# The entropy at 298 K and shear modulus of crystals of space group P-3m1

Here we collect calculated values of the entropy at 298 K and shear modulus for 8 crystals of space group P-3m1. Every value comes from PBEsol calculations run in VASP.

\begin{tabular}{lrr}
\hline
crystal & entropy at 298 K (J/(K·mol of atoms)) & shear modulus (GPa) \\
\hline
Al3Cu2 & 28.3 & 49.91 \\
Ga3NiRu2 & 31.4 & 89.30 \\
Sc2AlNi3 & 31.4 & 53.58 \\
LuMg3Sc2 & 35.0 & 27.31 \\
MgPb2Se3 & 45.2 & 28.75 \\
Sn3Te2S & 48.2 & 30.18 \\
Cs3BrCl2 & 53.4 & 9.87 \\
Cs3Br2Cl & 55.4 & 9.50 \\
\hline
\end{tabular}

The shear modulus ranges from 9.50 GPa for Cs3Br2Cl up to 89.30 GPa for Ga3NiRu2. As a general trend, a crystal with a higher shear modulus tends to have a lower entropy at 298 K. One case running against this is Sn3Te2S, whose shear modulus (30.18 GPa) exceeds that of LuMg3Sc2 (27.31 GPa) while its entropy at 298 K (48.2 J/(K·mol of atoms)) is higher than that of LuMg3Sc2 (35.0 J/(K·mol of atoms)).